# Computed refractive index, band gap and volume per atom across crystals that contain oxygen

Using the unnamed code with PBEsol, we calculated the refractive index, band gap and volume per atom of 10 crystals that contain oxygen. The results are tabulated here.

\begin{tabular}{lrrr}
\hline
crystal & long-wavelength refractive index & band gap (eV) & volume per atom (Å³) \\
\hline
SiO2 (P3\_221) & 1.58 & 5.7 & 12.8 \\
K3NaTeSeO8 (P3m1) & 1.63 & 2.8 & 16.7 \\
GeO2 (P6\_222) & 1.68 & 3.2 & 16.4 \\
SrAlGaGe2O8 (P3) & 1.71 & 3.3 & 14.9 \\
K7LiO4 (P-43m) & 1.80 & 1.9 & 19.8 \\
K5Li3O4 (P-43m) & 1.81 & 2.1 & 17.3 \\
HfSi3O8 (Immm) & 2.00 & 3.5 & 9.1 \\
CsK3Tl4O4 (P1) & 2.27 & 1.2 & 24.5 \\
Hf3TiO8 (I-42m) & 2.34 & 3.4 & 10.8 \\
CaTi2PbO6 (Pmm2) & 2.38 & 2.4 & 12.7 \\
\hline
\end{tabular}

Across the set, volume per atom spans 9.1 Å³ (HfSi3O8) to 24.5 Å³ (CsK3Tl4O4). A larger volume per atom mostly goes with a smaller band gap, though not in every case. For SiO2 and Hf3TiO8, the trend is reversed: 12.8 Å³ against 10.8 Å³ in volume per atom, but 5.7 eV against 3.4 eV in band gap, so the band gap of SiO2 is larger. The volume per atom barely separates SiO2 (12.8 Å³) from CaTi2PbO6 (12.7 Å³), whereas the band gap does (5.7 eV versus 2.4 eV).